## Calculated maximum atomic spin moment and maximum shift of a host atom of point defects in crystals that contain iron

Each row of the table below is one of 6 point defects in crystals that contain iron. The columns give the maximum atomic spin moment and maximum shift of a host atom, which we calculated with r2SCAN+rVV10 in the unnamed plane-wave code.

| crystal | crystal structure | defect | max. spin moment of an atom (μB) | max. shift of a host atom (Å) |
|---|---|---|---|---|
| La2AlFeO6 | R-3 | Fe-on-La antisite, cell of 40 atoms | 3.968 | 0.404 |
| CrFeO3 | R-3 | Fe-on-Cr antisite, cell of 40 atoms | 3.773 | 0.028 |
| NbFeF6 | Fm-3m | Fe vacancy, cell of 31 atoms | 3.684 | 0.127 |
| GaFe3Co4 | P4/mmm | Ga-on-Co antisite, cell of 32 atoms | 3.099 | 0.088 |
| FeTe | P4/nmm | Fe vacancy, cell of 31 atoms | 2.856 | 0.155 |
| AlFe3 | Fm-3m | Fe vacancy (next to 8 Fe), cell of 31 atoms | 2.796 | 0.161 |

In this set of crystals, the maximum atomic spin moment told us little about the maximum shift of a host atom. We saw no clear pattern between them. Looking down the maximum shift of a host atom column, we found the largest value for the Fe-on-La antisite in La2AlFeO6 (0.404 Å) and the smallest for the Fe-on-Cr antisite in CrFeO3 (0.028 Å).